# A table of electron affinity, band gap and mean nearest-neighbour distance for single layers

The electron affinity, band gap and mean nearest-neighbour distance of 9 single layers fill the table below. None of these numbers is measured. VASP 6.6.1 computes them all with r2SCAN.

```
crystal      electron affinity (eV)  band gap (eV)  mean nearest-neighbour distance (Å)
CrPS4                           4.7           1.47                                 2.10
TaIBrO                          4.1           1.28                                 2.33
TiPt2TeSe4S                     4.7           0.22                                 2.49
CrBr3                           4.9           2.14                                 2.51
Zr4SeS7                         5.2           1.40                                 2.58
Ga2InTe3                        3.7           1.79                                 2.61
GaIn5Te3Se3                     4.0           1.81                                 2.64
GeCl2                           4.2           2.97                                 2.68
MnI2                            3.8           2.16                                 2.92
```

The mean nearest-neighbour distance ranges from 2.10 Å for CrPS4 up to 2.92 Å for MnI2. Crystals with a larger band gap mostly have a larger mean nearest-neighbour distance as well.

With a band gap of 1.47 eV, CrPS4 outranks TiPt2TeSe4S at 0.22 eV. Its mean nearest-neighbour distance, however, comes out smaller: 2.10 Å for CrPS4 against 2.49 Å for TiPt2TeSe4S. Compare CrBr3 with Ga2InTe3 and the rule fails again. The band gap is larger for CrBr3, 2.14 eV rather than 1.79 eV. The mean nearest-neighbour distance, however, is smaller for CrBr3: 2.51 Å, where Ga2InTe3 has 2.61 Å.